The table covers 12 films that contain silicon. Each row gives band gap and electron affinity as calculated with r2SCAN, using VASP 6.6.1. The structures come from an earlier relaxation with PBE, not with the method used here.

| crystal | crystal structure | film | band gap (eV) | electron affinity (eV) |
|---|---|---|---|---|
| K2SiF6(110) | Fm-3m | 5.8 Å | 7.804 | 0.9 |
| K2SiBrF5(110) | – | 12 Å, Br at the surface | 2.281 | 2.0 |
| SiGe5(100) | Imm2 | 6.1 Å, H-capped | 1.572 | 3.3 |
| SiGe(0001) | R-3m | 6.5 Å, H-capped | 1.636 | 3.3 |
| MgSiN2(11-20) | P3m1 | 4.7 Å | 1.869 | 3.5 |
| Si3Sn(11-20) | R3m | 12.2 Å, H-capped | 1.111 | 3.6 |
| SiSn(100) | Pmm2 | 10.7 Å, H-capped | 1.092 | 3.6 |
| SiO2(100) | – | 13 Å, O at the surface | 5.361 | 3.7 |
| Si3N4(0001) | P6_3/m | 5.9 Å | 2.693 | 3.7 |
| Si4SeO7(110) | – | 12 Å, Se at the surface | 3.125 | 3.7 |
| Si5PbC6(10-10) | P31m | 14.4 Å | 1.809 | 4.3 |
| SnSiO4(110) | I4_1/amd | 11.6 Å | 2.310 | 6.0 |

- In this table, the band gap does not follow the electron affinity in any clear way.
- Of all the crystals here, SnSiO4(110) comes out with the largest electron affinity (6.0 eV), while K2SiF6(110) has the smallest (0.9 eV).
- Of the crystals in the table, 3 contain oxygen. Their mean electron affinity is 4.5 eV, against 3.1 eV for the others.